## Table of gap between filled and empty levels and maximum shift of a host atom: point defects in crystals that contain silicon

For 15 point defects in crystals that contain silicon, the gap between filled and empty levels and maximum shift of a host atom below were computed with r2SCAN using VASP 6.6.1.

```
crystal,crystal structure,defect,gap between filled and empty levels (eV),max. shift of a host atom (Å)
Si5Ge3Sn2,Cm,"Sn vacancy (next to 4 Ge), cell of 29 atoms",0.000,0.537
Si15Ge,Amm2,"Si vacancy (site 3 of 11), cell of 31 atoms",0.000,0.075
Mg2SiGeN4,I-4,"Mg vacancy (site 2 of 2), cell of 39 atoms",0.000,0.136
HfSiSn2O8,Immm,"Li interstitial, cell of 25 atoms",0.000,0.443
Si5Ge3,Amm2,"Si vacancy (next to 4 Ge), cell of 31 atoms",0.000,0.209
Si4Ge,Imma,"Si vacancy (site 2 of 4), cell of 29 atoms",0.000,0.184
Si3GeO8,Cmmm,"Si vacancy (site 1 of 2), cell of 23 atoms",0.000,0.166
CoSi,P2_13,"Co vacancy, cell of 31 atoms",0.000,0.095
TiSiC2,P3m1,"Ti vacancy (site 1 of 3), cell of 35 atoms",0.000,0.293
HfPtSi,Pnma,"Pt-on-Si antisite, cell of 24 atoms",0.000,0.198
Ge2SiN4,P2_1/m,"Si-on-Ge antisite (site 1 of 2), cell of 28 atoms",3.454,0.084
Si5SnC6,Cm,"C vacancy (site 3 of 6), cell of 35 atoms",0.000,0.343
Si2GeN4,Pm,"N vacancy (site 2 of 8), cell of 27 atoms",0.276,0.406
SiGeO4,P-42_1m,"Si-on-Ge antisite, cell of 24 atoms",4.012,0.082
SnSiO4,P2_1,"O vacancy (site 2 of 4), cell of 23 atoms",3.426,0.580
```

At the extremes of maximum shift of a host atom stand the O vacancy in SnSiO4 with 0.580 Å and the Si vacancy in Si15Ge with 0.075 Å. These data show no clear trend of gap between filled and empty levels with maximum shift of a host atom. The 4 crystals that contain tin have a mean maximum shift of a host atom of 0.476 Å, the others one of 0.175 Å.